This table summarizes calculated values of change in volume per atom and distance to the site's neighbours for 8 platinum-doped crystals. Each value comes from PBEsol, as implemented in VASP.

| crystal | crystal structure | defect | change in volume (%) | mean distance to neighbours (Å) |
|---|---|---|---|---|
| NaYCo4O8 | F-43m | Pt-doped, cell of 28 atoms | 3.195 | 2.0689 |
| BaNiO3 | P6_3mc | Pt-doped, cell of 30 atoms | 2.869 | 2.0132 |
| CoP3 | Im-3 | Pt-doped, cell of 32 atoms | 2.382 | 2.3412 |
| CoNi3Si4 | R3 | Pt-doped, cell of 32 atoms | 2.363 | 2.4973 |
| NbNiSi | half-Heusler | Pt-doped, cell of 24 atoms | 2.233 | 2.5767 |
| Cs2TiCu2Se4 | P4_2/mcm | Pt-doped, cell of 36 atoms | 0.524 | 2.5033 |
| Pd | fcc | Pt-doped, cell of 27 atoms | 0.081 | 2.7395 |
| LuPd3 | Cu3Au type | Pt-doped, cell of 32 atoms | 0.035 | 2.8331 |

A larger distance to the site's neighbours generally goes along with a smaller change in volume per atom in this set. An example of an exception is provided by Pt-doped NaYCo4O8 and Pt-doped BaNiO3. The distance to the site's neighbours is larger for Pt-doped NaYCo4O8 (2.0689 Å) than for Pt-doped BaNiO3 (2.0132 Å), but the change in volume per atom is larger for Pt-doped NaYCo4O8, at 3.195 % against 2.869 %. The crystals Pt-doped CoNi3Si4 and Pt-doped Cs2TiCu2Se4 have nearly the same distance to the site's neighbours, 2.4973 Å and 2.5033 Å, yet their changes in volume per atom differ clearly, at 2.363 % and 0.524 %. Averaged over the 3 crystals that contain cobalt, the change in volume per atom is 2.647 %, while the remaining crystals average 1.148 %. Among these crystals, Pt-doped NaYCo4O8 has the largest change in volume per atom, at 3.195 %, while Pt-doped LuPd3 has the smallest, at 0.035 %.